### Maximum atomic spin moment, gap between filled and empty levels and distance to the site's neighbours computed for point defects in crystals that contain oxygen

The maximum atomic spin moment, gap between filled and empty levels and distance to the site's neighbours given below for 7 point defects in crystals that contain oxygen come from calculations with optB88-vdW in SIESTA.

```
crystal    crystal structure                                              defect  max. spin moment of an atom (μB)  gap between filled and empty levels (eV)  mean distance to neighbours (Å)
Zr3SiO8                 Cmmm                          Nb-doped, cell of 24 atoms                             0.755                                     0.401                             2.09
CaCu2O2             I4_1/amd                                            12.5% Co                             1.726                                     0.307                             1.81
HfO2                  P2_1/c                                             12.5% N                             0.583                                     0.197                             2.26
TlSbO2                  P4mm  12.5% Zn, −2.25% biaxial strain in the (001) plane                             0.314                                     0.158                             2.07
Mg7ZnO8                 P2/m                                            14.3% Li                             0.215                                     0.000                             2.17
BaSrTi2O6               Amm2                                             4.17% P                             0.533                                     0.000                             2.35
Hf2GeSnO6                  –                   Nb-doped, sheet, cell of 30 atoms                             0.585                                     0.000                             2.06
```

On the whole, crystals with a larger gap between filled and empty levels also tend to have a larger maximum atomic spin moment, although the trend is not without exceptions. TlSbO2 with 12.5% Zn and Nb-doped Hf2GeSnO6 go against this tendency: with a gap between filled and empty levels of 0.158 eV, TlSbO2 with 12.5% Zn exceeds Nb-doped Hf2GeSnO6 (0.000 eV) in this respect, yet its maximum atomic spin moment, 0.314 μB, is smaller than that of Nb-doped Hf2GeSnO6, 0.585 μB.